# Calculated values of maximum zone-centre phonon frequency without LO shift and mean nearest-neighbour distance for crystals that contain vanadium

Here we gather the calculated maximum zone-centre phonon frequency without LO shift and mean nearest-neighbour distance of 10 crystals that contain vanadium. Every value was obtained with PET-MAD-S 1.6 using UPET.

```
crystal            max. phonon at Γ, no LO shift (cm⁻¹)  mean nearest-neighbour distance (Å)
VMoSe5 (I4mm)                                    287.41                               2.3337
V2W (cubic Laves)                                396.58                               2.5982
VAl3 (I4/mmm)                                    402.07                               2.6481
V2W2Si5Ge3 (Pm)                                  404.93                               2.5595
TaNb3VN5 (R3m)                                   604.43                               2.1518
HfV3N4 (R-3m)                                    617.80                               2.0953
Ti2VSiC2 (P6_3mc)                                642.92                               2.1597
ScVN2 (R-3m)                                     650.33                               2.1116
Ta5VC6 (P-3m1)                                   655.84                               2.1975
V2SiS2N2 (P-6m2)                                 973.76                               2.0666
```

The mean nearest-neighbour distance ranges from 2.0666 Å for V2SiS2N2 up to 2.6481 Å for VAl3, so these two crystals mark the smallest and the largest mean nearest-neighbour distance in the table. As a tendency, the crystals whose mean nearest-neighbour distance is larger show a lower maximum zone-centre phonon frequency without LO shift, even if a few do not fit. Compare Ta5VC6 with HfV3N4: Ta5VC6 has the larger mean nearest-neighbour distance, 2.1975 Å against 2.0953 Å, while its maximum zone-centre phonon frequency without LO shift of 655.84 cm⁻¹ is higher than the 617.80 cm⁻¹ of HfV3N4.